## Density and mean nearest-neighbour distance for a set of crystals of three elements

For 13 crystals of three elements, density and mean nearest-neighbour distance were calculated with MACE-MPA-0 using MACE. The results are given below. Unlike the other columns, the mean atomic mass does not come from the calculations but from the formula.

| crystal | structure | density (g/cm³) | mean atomic mass (u) | mean nearest-neighbour distance (Å) |
|---|---|---|---|---|
| Ni3Pd2Pt3 | Pmmm | 14.5 | 121.8 | 2.6547 |
| V6FeAu | Pm-3 | 8.6 | 69.8 | 2.3768 |
| Co2SiGe | C2/m | 7.2 | 54.6 | 2.3444 |
| ScVZn2 | P4/mmm | 5.8 | 56.7 | 2.7236 |
| YVAs2 | P4/mmm | 5.7 | 72.4 | 2.7506 |
| LaY3O6 | R3 | 5.3 | 50.2 | 2.2676 |
| HfTiS4 | P2_1/m | 5.1 | 59.1 | 2.5042 |
| Zr3TiO8 | C222 | 4.4 | 37.5 | 2.0416 |
| SrLiO2 | P4/mmm | 3.8 | 31.6 | 2.1532 |
| GeSnS4 | I-4 | 3.2 | 53.3 | 2.2762 |
| Al3InP4 | P-4m2 | 3.0 | 40.0 | 2.4101 |
| ZrTi2O6 | C222 | 2.4 | 31.4 | 1.8426 |
| Li3PO4 | Pmn2_1 | 2.4 | 14.5 | 1.7106 |

YVAs2 has the largest mean nearest-neighbour distance, at 2.7506 Å. Li3PO4 has the smallest, at 1.7106 Å. Crystals with a higher mean atomic mass tend to have a larger mean nearest-neighbour distance as well. The tendency does not hold for V6FeAu compared with ScVZn2. With mean atomic mass values of 69.8 u and 56.7 u, their mean nearest-neighbour distances are 2.3768 Å and 2.7236 Å, so the mean nearest-neighbour distance of V6FeAu is smaller.